Table of formation energy and volume per atom, crystals of space group Imm2

Calculations with PBE+D3(BJ) in the unnamed plane-wave code gave the formation energy and volume per atom shown here. The set covers 13 crystals of space group Imm2. Mean atomic mass is a property of the formula, not an output of the calculations.

| crystal | formation energy (eV/atom) | volume per atom (Å³) | mean atomic mass (u) |
|---|---|---|---|
| Ga3Sb2P | -0.18 | 25.59 | 80.61 |
| CsRb5O6 | -1.09 | 22.99 | 54.69 |
| Nb3SnS8 | -0.88 | 19.71 | 54.49 |
| AlB3As4 | 0.56 | 19.26 | 44.89 |
| Mo3SnS8 | -0.67 | 18.57 | 55.25 |
| TaWMo2S8 | -1.04 | 17.64 | 67.76 |
| GaB3P2N2 | -0.04 | 14.23 | 24.01 |
| AlIn3N4 | 0.09 | 14.10 | 53.43 |
| Al4B4P5N3 | -0.28 | 14.01 | 21.75 |
| Al2B2PN3 | -0.65 | 11.58 | 18.57 |
| InB3N4 | -0.07 | 11.47 | 25.41 |
| ScB3N4 | -0.45 | 10.40 | 16.68 |
| AlBN2 | -0.94 | 9.60 | 16.45 |

A larger volume per atom usually goes with a higher mean atomic mass in this table. Not all pairs follow the trend. Nb3SnS8 has a larger volume per atom than TaWMo2S8 (19.71 Å³ vs. 17.64 Å³). Its mean atomic mass is lower, though: 54.49 u vs. 67.76 u. The volume per atom spans from 9.60 Å³ for AlBN2 to 25.59 Å³ for Ga3Sb2P.